The table lists the density and mean nearest-neighbour distance of 17 crystals of space group Cmc2_1, calculated with PET-MAD-S 1.6 in UPET. The mean atomic mass is computed from the formula and is not an output of the calculations.

| crystal | mean atomic mass (u) | density (g/cm³) | mean nearest-neighbour distance (Å) |
|---|---|---|---|
| Na2S3 | 28 | 2.2 | 2.419 |
| TiAl2O5 | 23 | 3.7 | 1.849 |
| Si3GeC2 | 30 | 3.9 | 1.976 |
| Al3SbAs2 | 59 | 3.9 | 2.501 |
| YAl2N3 | 31 | 4.1 | 1.948 |
| Cs2Se3 | 101 | 4.3 | 2.872 |
| BaMo2Se2O11 | 41 | 4.5 | 1.788 |
| Ag2GeS3 | 64 | 4.8 | 2.307 |
| Ba2YScSe5 | 89 | 5.0 | 2.836 |
| BaZnF4 | 46 | 5.2 | 2.105 |
| Ba2YInSe5 | 97 | 5.3 | 2.813 |
| AlIn2N3 | 50 | 6.1 | 1.983 |
| Cs2PbO3 | 87 | 6.4 | 2.402 |
| Ga2InN3 | 49 | 6.5 | 1.984 |
| Zr2NiPtSi4 | 69 | 7.2 | 2.473 |
| ZrWMoN3 | 69 | 10.6 | 2.182 |
| WMo2N3 | 70 | 11.6 | 2.168 |

In general, a larger mean nearest-neighbour distance goes with a higher mean atomic mass in this table. Compare Na2S3 and AlIn2N3: the mean nearest-neighbour distance is 2.419 Å for Na2S3 and 1.983 Å for AlIn2N3, so Na2S3 has the larger mean nearest-neighbour distance. Its mean atomic mass is nevertheless lower, at 28 u against 50 u. Likewise, Al3SbAs2 has a larger mean nearest-neighbour distance than WMo2N3 (2.501 Å and 2.168 Å), while its mean atomic mass of 59 u is lower than the 70 u found for WMo2N3.